## Calculated maximum zone-centre phonon frequency without LO shift, minimum optical phonon frequency, elastic constant C12 and elastic constant C13 of crystals of space group I-4

This table summarizes maximum zone-centre phonon frequency without LO shift, minimum optical phonon frequency, elastic constant C12 and elastic constant C13 of 10 crystals of space group I-4, as computed at the PET-OMAD-S level with UPET 0.3.1.

\begin{tabular}{lrrrr}
\hline
crystal & max. phonon at Γ, no LO shift (cm⁻¹) & min. optical phonon at Γ (cm⁻¹) & C12 (GPa) & C13 (GPa) \\
\hline
MgGa2GeN4 & 682.05 & 194.88 & 131 & 130 \\
GaCu2BS4 & 609.84 & 84.78 & 80 & 80 \\
Mg2GeSnP4 & 370.09 & 85.14 & 50 & 51 \\
LiIn2AgS4 & 359.34 & 56.13 & 38 & 40 \\
LiIn2AgSe4 & 335.60 & 43.29 & 34 & 35 \\
Ag2SnPbTe4 & 165.87 & 16.35 & 34 & 35 \\
Al2CdS4 & 440.70 & 85.99 & 28 & 33 \\
ZnIn2S4 & 322.09 & 79.43 & 31 & 27 \\
LiIn2AgTe4 & 331.38 & 38.49 & 26 & 27 \\
KLi3H8N4 & 3386.24 & 91.45 & 9 & 7 \\
\hline
\end{tabular}

- We find the lowest maximum zone-centre phonon frequency without LO shift for Ag2SnPbTe4, 165.87 cm⁻¹, and the highest for KLi3H8N4, 3386.24 cm⁻¹.
- The data show a tendency for minimum optical phonon frequency to be higher where maximum zone-centre phonon frequency without LO shift is higher.
- An exception is LiIn2AgSe4, whose maximum zone-centre phonon frequency without LO shift of 335.60 cm⁻¹ exceeds that of ZnIn2S4 (322.09 cm⁻¹), yet whose minimum optical phonon frequency (43.29 cm⁻¹) is lower than that of ZnIn2S4 (79.43 cm⁻¹).
- Down the group in the series LiIn2AgS4 359.34 cm⁻¹, LiIn2AgSe4 335.60 cm⁻¹, LiIn2AgTe4 331.38 cm⁻¹, maximum zone-centre phonon frequency without LO shift falls at each step.